For 13 crystals that contain zirconium, the shear modulus and bulk modulus were obtained from MACE-MPA-0 calculations carried out with MACE 0.3.16, and the results are collected in the following table.

```
crystal,shear modulus (GPa),bulk modulus (GPa)
ZrZn4As2P2 (P4/mmm),27.83,77.52
ZrSnH4 (R-3m),45.08,95.73
ZrCdCu2 (Heusler),50.45,112.84
ZrTiGe (I4/mmm),56.99,117.20
ZrTiNb2O8 (Pm),57.53,133.74
CaZrCo4Si4 (C2/m),80.70,151.83
Zr2Nb3Si2N3 (Cm),56.87,170.01
Zr3Co2WSi3 (Amm2),86.76,190.86
Zr3Hf3C2N2 (R3),97.31,201.06
Zr3Hf2VN6 (C2),123.48,241.57
Zr2V3N5 (R-3m),104.46,245.12
ZrHf2TiN4 (Cm),133.87,263.81
ZrTiNbN3 (Imm2),90.02,267.44
```

The bulk modulus is highest for ZrTiNbN3, with 267.44 GPa, and lowest for ZrZn4As2P2, with 77.52 GPa. As a rule, those crystals whose shear modulus is higher also have a bulk modulus that is higher. Not every pair follows the trend. Zr3Hf2VN6, whose shear modulus is higher than that of ZrTiNbN3 (123.48 GPa versus 90.02 GPa), has a bulk modulus of 241.57 GPa, which is lower than the 267.44 GPa found for ZrTiNbN3. For the 6 crystals that contain nitrogen, the bulk modulus averages 231.50 GPa. The other crystals have a mean value of 125.67 GPa.